For 7 sheets that contain niobium, electron affinity and ionisation energy were computed at the PBEsol level with Quantum ESPRESSO 7.5, as listed below.

```
crystal,electron affinity (eV),ionisation energy (eV)
Nb4SiTe4,4.742,4.80
NbI2O,4.572,5.24
NbReW2S8,4.408,5.54
NbReWMoS8,4.434,5.62
NbRhS4,5.584,5.79
NbReS4,4.406,5.82
Nb2MoS6,5.879,5.98
```

The electron affinity is largest for Nb2MoS6 at 5.879 eV and smallest for NbReS4 at 4.406 eV. In this set, electron affinity shows no clear dependence on ionisation energy. The 3 crystals that contain rhenium have a mean electron affinity of 4.416 eV, the others one of 5.194 eV. NbRhS4: ionisation energy 5.79 eV, electron affinity 5.584 eV. NbReS4: ionisation energy 5.82 eV, electron affinity 4.406 eV. Close in ionisation energy, far apart in electron affinity.